Calculated here with LDA in Quantum ESPRESSO: density of states near the Fermi level and net spin moment per atom of 7 crystals that contain iron, one row per crystal. Before these calculations, all crystal structures had been relaxed with r2SCAN.

| crystal | structure | DOS within 0.2 eV of the Fermi level (states/eV per atom) | net moment per atom (μB) |
|---|---|---|---|
| BaSc2FeO6 | R-3 | 0.568 | 0.2 |
| InFeO3 | R3c | 0.593 | 1.0 |
| BiFeO3 | cubic perovskite | 0.520 | 0.6 |
| LaFe5 | P6/mmm | 1.188 | 1.8 |
| FeNiPdPt | P2/m | 1.022 | 1.1 |
| FeTe | NiAs type | 1.178 | 1.1 |
| FeO | rock salt | 0.674 | 2.0 |

Crystals with a larger net spin moment per atom tend to have a higher density of states near the Fermi level as well, though not in every case. Compared with FeTe, FeO has a larger net spin moment per atom, 2.0 μB against 1.1 μB, and nevertheless a lower density of states near the Fermi level, 0.674 states/eV per atom against 1.178 states/eV per atom. Of all entries, FeO comes out with the largest net spin moment per atom (2.0 μB) and BaSc2FeO6 with the smallest net spin moment per atom (0.2 μB).